Computed minimum direct gaps of crystals of space group C2/m that contain tellurium

Calculated here with r2SCAN in VASP: minimum direct gaps of 12 crystals of space group C2/m that contain tellurium, one row per crystal. No relaxation was part of these runs. The structures had already been relaxed with PBEsol. The mean atomic mass is not a calculated result but follows directly from the formula.

| crystal | mean atomic mass (u) | minimum direct gap (eV) |
|---|---|---|
| Sr2MgTeO6 | 42.3 | 3.4 |
| Sr2CaTeO6 | 43.9 | 4.5 |
| Sr2ZnTeO6 | 46.4 | 2.4 |
| Rb2TeO3 | 57.8 | 4.0 |
| Ag2TeO3 | 65.2 | 1.2 |
| Tl2TeO3 | 97.4 | 2.7 |
| ZnPb4Te3S2 | 134.1 | 1.1 |
| Pb2TeS | 143.5 | 0.8 |
| Pb7TeSe6 | 146.6 | 0.6 |
| Pb6Te3Se2S | 151.3 | 0.8 |
| CdPb3Te4 | 155.6 | 1.4 |
| Pb5Te3Se2 | 157.7 | 0.7 |

The largest minimum direct gap in the table belongs to Sr2CaTeO6 (4.5 eV), the smallest minimum direct gap to Pb7TeSe6 (0.6 eV). There is a general tendency for a larger minimum direct gap to come with a lower mean atomic mass. Not every pair follows the tendency. The minimum direct gap of CdPb3Te4 is larger than that of Pb2TeS (1.4 eV versus 0.8 eV), while its mean atomic mass of 155.6 u is higher than the 143.5 u of Pb2TeS.